We calculated the c-axis Drude plasma energy and formation energy of 11 crystals that contain molybdenum with PBEsol, using the unnamed code. The table collects the results.

| crystal | c-axis Drude plasma energy (eV) | formation energy (eV/atom) |
|---|---|---|
| WMoGe (I-4m2) | 5.3 | 0.6869 |
| Cu4Mo (I4/m) | 3.4 | 0.3032 |
| CuRuMo2 (P4mm) | 4.1 | 0.2223 |
| TiCu2Mo (P4mm) | 3.2 | 0.0931 |
| W2Mo3 (I4/mmm) | 8.0 | -0.0105 |
| IrMo (P-3m1) | 4.9 | -0.0604 |
| TiMoSi (P3m1) | 3.9 | -0.1002 |
| WMoGe4 (P4/mmm) | 3.5 | -0.1389 |
| Mo2SbP (P-6m2) | 5.7 | -0.2529 |
| Mo2PN (P-6m2) | 6.3 | -0.5218 |
| TiMoSi4 (P4/mmm) | 3.5 | -0.5572 |

The c-axis Drude plasma energy ranges from 3.2 eV for TiCu2Mo up to 8.0 eV for W2Mo3. Between the formation energy and the c-axis Drude plasma energy there is no clear pattern here. The 3 crystals that contain titanium have a mean c-axis Drude plasma energy of 3.5 eV. The others average 5.2 eV.